### Summary of mean nearest-neighbour distance, work function and surface energy in films that contain niobium

For 14 films that contain niobium, mean nearest-neighbour distance, work function and surface energy were calculated with PBEsol in VASP 6.6.1 and are tabulated below.

| crystal | crystal structure | film | mean nearest-neighbour distance (Å) | work function (eV) | surface energy (J/m²) |
|---|---|---|---|---|---|
| TaNbCN(11-20) | R-3m | 4.7 Å | 2.14 | 4.19 | 3.1 |
| TaNbP2(010) | Cm | 6.6 Å | 2.45 | 4.81 | 2.9 |
| TaNbAsP(010) | Imm2 | 5.1 Å | 2.49 | 4.54 | 2.8 |
| NbRh(110) | P4/mmm | 10.0 Å | 2.71 | 4.44 | 2.7 |
| NbAlRu2(110) | P4/mmm | 4.4 Å | 2.56 | 4.66 | 2.5 |
| NbNi3(100) | Pmmn | 8.4 Å | 2.48 | 4.85 | 2.5 |
| TiNbSi4(010) | Amm2 | 3.5 Å | 2.46 | 4.70 | 2.3 |
| TaNbP4(010) | Cm | 8.1 Å | 2.39 | 4.50 | 2.1 |
| HfTaNbC3(010) | Imm2 | 6.7 Å | 2.18 | 3.39 | 1.8 |
| Ta3Nb2C5(010) | Immm | 6.7 Å | 2.15 | 3.55 | 1.8 |
| NbAs2(100) | C2/m | 16.3 Å | 2.61 | 4.71 | 1.7 |
| NbCoO4(100) | C2/m | 11.5 Å | 1.87 | 6.83 | 1.6 |
| TiNbGe2(010) | Cmmm | 9.4 Å | 2.60 | 3.83 | 1.2 |
| NbTe4(110) | P4/mcc | 18.4 Å | 2.83 | 4.09 | 0.3 |

The work function and the surface energy show no clear relation in this table. The work function spans from 3.39 eV for HfTaNbC3(010) to 6.83 eV for NbCoO4(100).